The table below holds bulk modulus and volume per atom for 9 crystals that contain fluorine. All values were calculated with PET-OMat-S using UPET 0.3.1.

| crystal | bulk modulus (GPa) | volume per atom (Å³) |
|---|---|---|
| CoF2 (rutile) | 96.65 | 12.1 |
| MgMnF4 (Cmmm) | 86.53 | 12.6 |
| VCrCl2F6 (Fm-3m) | 101.73 | 13.2 |
| BaCoF6 (R-3m) | 46.46 | 14.3 |
| MnZnF6 (Fm-3m) | 83.75 | 14.5 |
| Cs2NaCoF6 (Fm-3m) | 35.98 | 16.9 |
| CaClF (P4/nmm) | 49.09 | 17.7 |
| Cs2ZrFe3F12 (R-3m) | 31.07 | 18.5 |
| Cs2SiF6 (Fm-3m) | 16.60 | 20.6 |

Crystals with a higher bulk modulus mostly have a smaller volume per atom. Counterexample: bulk modulus of VCrCl2F6 is higher than that of CoF2 (101.73 GPa, 96.65 GPa), yet the volume per atom of VCrCl2F6 is larger (13.2 Å³, 12.1 Å³). Cs2SiF6 has the largest volume per atom in the table, 20.6 Å³. CoF2 has the smallest, 12.1 Å³. Averaged over the 3 crystals that contain caesium, the volume per atom is 18.7 Å³. Over the rest it is 14.1 Å³.